Computed mean nearest-neighbour distance, minimum direct gap and interlayer binding energy for sheets that contain gallium

For 6 sheets that contain gallium, the mean nearest-neighbour distance, minimum direct gap and interlayer binding energy given below were calculated with PBE+D3(BJ) in GPAW.

<table>
<tr><th>crystal</th><th>form</th><th>mean nearest-neighbour distance (Å)</th><th>minimum direct gap (eV)</th><th>binding energy of the two layers (J/m²)</th></tr>
<tr><td>GaInSeS</td><td>parallel, S over Se</td><td>2.51</td><td>1.425</td><td>0.188</td></tr>
<tr><td>GaInS2</td><td>turned 180°, S over Ga</td><td>2.45</td><td>1.544</td><td>0.281</td></tr>
<tr><td>Ga2SeS</td><td>parallel, S over Ga</td><td>2.42</td><td>1.722</td><td>0.289</td></tr>
<tr><td>Ga2TeSe</td><td>turned 180°, Se over Ga</td><td>2.52</td><td>0.958</td><td>0.297</td></tr>
<tr><td>GaTe</td><td>parallel, Te over a hollow</td><td>2.56</td><td>1.308</td><td>0.305</td></tr>
<tr><td>GaSbSe2S</td><td>parallel, Se over Se</td><td>2.63</td><td>0.994</td><td>0.357</td></tr>
</table>

Ordered by minimum direct gap, the crystals fall roughly into the reverse order of mean nearest-neighbour distance. Compared with Ga2TeSe, GaTe has a larger minimum direct gap (1.308 eV against 0.958 eV) but a larger mean nearest-neighbour distance (2.56 Å against 2.52 Å), contrary to the trend. The minimum direct gap ranges from 0.958 eV for Ga2TeSe to 1.722 eV for Ga2SeS.